Sheets that contain arsenic, calculated layer spacing, band gap and energy above the bulk

We calculated the layer spacing, band gap and energy above the bulk of 6 sheets that contain arsenic with r2SCAN+D3(BJ), using GPAW 26.7.0. The results are collected in the table.

| crystal | form | layer spacing (Å) | band gap (eV) | energy above the bulk (J/m²) |
|---|---|---|---|---|
| As2TeC2 | 2 layers | 9.37 | 0.0 | 0.469 |
| WAsBr | 2 layers | 6.87 | 0.0 | 0.792 |
| SbAsI3Cl3 | 2 layers | 6.50 | 2.8 | 0.147 |
| GeAsSe | 3 layers | 5.99 | 2.1 | 0.310 |
| As2S3 | 2 layers | 4.88 | 2.3 | 0.324 |
| As2O3 | 2 layers | 4.55 | 4.2 | 0.212 |

The layer spacing ranged from 4.55 Å for As2O3 to 9.37 Å for As2TeC2. Crystals with a larger layer spacing mostly had a smaller band gap, though not in every case. An exception to this was found in SbAsI3Cl3 compared with GeAsSe: 6.50 Å against 5.99 Å for the layer spacing, which is larger for SbAsI3Cl3, but 2.8 eV against 2.1 eV for the band gap, which is larger for SbAsI3Cl3.